Distance to the site's neighbours, change in volume per atom and gap between filled and empty levels of point defects in crystals that contain oxygen

Below are distance to the site's neighbours, change in volume per atom and gap between filled and empty levels of 8 point defects in crystals that contain oxygen, calculated with PBEsol using VASP 6.6.1.

```
crystal	crystal structure	defect	mean distance to neighbours (Å)	change in volume (%)	gap between filled and empty levels (eV)
MgCO3	R-3c	H-doped, cell of 30 atoms	1.11	0.53	0.67
HfSi3O8	C2	N-doped, cell of 24 atoms	1.71	1.33	0.59
SiCO4	P2_1	Ga-doped, cell of 24 atoms	1.83	16.07	0.00
KNbO3	R3m	Ta-doped, cell of 35 atoms	1.93	-0.25	2.08
Ga2O3	C2/m	8.33% Hg	2.13	3.29	0.09
Li2WSnO6	R3	Cd-doped, cell of 40 atoms	2.15	3.24	0.00
ZnSb2O4	P4_2/mbc	Pb-doped, cell of 28 atoms	2.25	-0.02	0.00
SiGe2SnO8	C2/m	4.17% Cl	2.31	5.90	0.00
```

Crystals with a larger distance to the site's neighbours mostly have a smaller gap between filled and empty levels. One exception is Ta-doped KNbO3. Its distance to the site's neighbours is larger than that of N-doped HfSi3O8 (1.93 Å vs 1.71 Å), but its gap between filled and empty levels is larger (2.08 eV vs 0.59 eV). Ga2O3 with 8.33% Hg and Ga-doped SiCO4 also break the trend: Ga2O3 with 8.33% Hg has the larger distance to the site's neighbours (2.13 Å against 1.83 Å), yet its gap between filled and empty levels is larger (0.09 eV against 0.00 eV).